# Band gaps for a set of crystals that contain selenium

Calculated band gaps are tabulated for 8 crystals that contain selenium. Calculations were done with LDA in Quantum ESPRESSO 7.5. Prior to these calculations, all structures had been relaxed with r2SCAN. No calculation was needed for the mean atomic mass, which follows directly from the formula.

```
crystal     structure  band gap (eV)  mean atomic mass (u)
ZnSe           P6_3mc           1.04                  72.2
Ag3AsSe3          R3c           0.72                  90.8
Ge2SnTe2Se         Cm           0.28                  99.7
Hg4PbSe2S3       I4mm           0.00                 126.4
TiVW2Se8         Cmm2           0.00                  91.5
CoSe2            Pa-3           0.00                  72.3
Au3AsSe3          R3c           0.99                 129.0
Sr2PdSe3         Immm           0.00                  86.4
```

No clear relation between the band gap and the mean atomic mass is seen in this table.